# Gap between filled and empty levels and change in volume per atom for a set of point defects in crystals that contain oxygen

Calculations with HISS+SOC in the unnamed code were carried out for 9 point defects in crystals that contain oxygen, and the resulting gap between filled and empty levels and change in volume per atom are tabulated below.

| crystal | crystal structure | defect | gap between filled and empty levels (eV) | change in volume (%) |
|---|---|---|---|---|
| BaMg2P2O8 | R-3 | 25% As | 7.95 | 2.080 |
| LaAsO4 | I4_1/a | P-doped, cell of 60 atoms | 7.46 | -0.662 |
| BaTiO3 | R3m | Mg-doped, cell of 45 atoms | 4.77 | -1.014 |
| ZnAl2O4 | spinel | 25% Se | 4.13 | 3.750 |
| Ta2O5 | Cmmm | 25% Bi | 3.74 | 2.884 |
| MgBi2O6 | P4_2/mnm | 25% As | 2.38 | -6.762 |
| La2Zn2SbAsO2 | P4mm | Cd-doped, cell of 32 atoms | 1.00 | 1.080 |
| Bi2SeO2 | I4/mmm | 12.5% Te | 0.80 | 1.273 |
| Bi2TeO2 | I4/mmm | 25% Sb | 0.43 | 1.633 |

The largest change in volume per atom in the table is found for ZnAl2O4 with 25% Se, at 3.750 %, and the smallest change in volume per atom for MgBi2O6 with 25% As, at -6.762 %. When the change in volume per atom is compared with the gap between filled and empty levels, no consistent pattern is found for these crystals. If the crystals that contain bismuth are taken separately, 3 in number, their mean change in volume per atom is found to be -1.285 %, compared with 1.353 % for the remainder.